### Table of degree of spin polarisation near the Fermi level and formation energy for crystals of three elements

Calculated degree of spin polarisation near the Fermi level and formation energy for 8 crystals of three elements. Method PBEsol, program VASP.

```
crystal	degree of spin polarisation (%)	formation energy (eV/atom)
VGe2Pb (P4/mmm)	1	0.52
Co5NiRu2 (P4/mmm)	29	0.12
Co3Ni2Pd3 (Pmm2)	76	0.06
MnZn2Au (P4/mmm)	37	-0.05
Zr2FeNi3 (R-3m)	30	-0.38
In2Co3O2 (R-3m)	39	-0.55
GdIrSi3 (I4mm)	13	-0.88
Ti3GaO6 (R3)	8	-2.69
```

Formation energy versus degree of spin polarisation near the Fermi level: no discernible pattern. Range of degree of spin polarisation near the Fermi level: from 1 % for VGe2Pb to 76 % for Co3Ni2Pd3.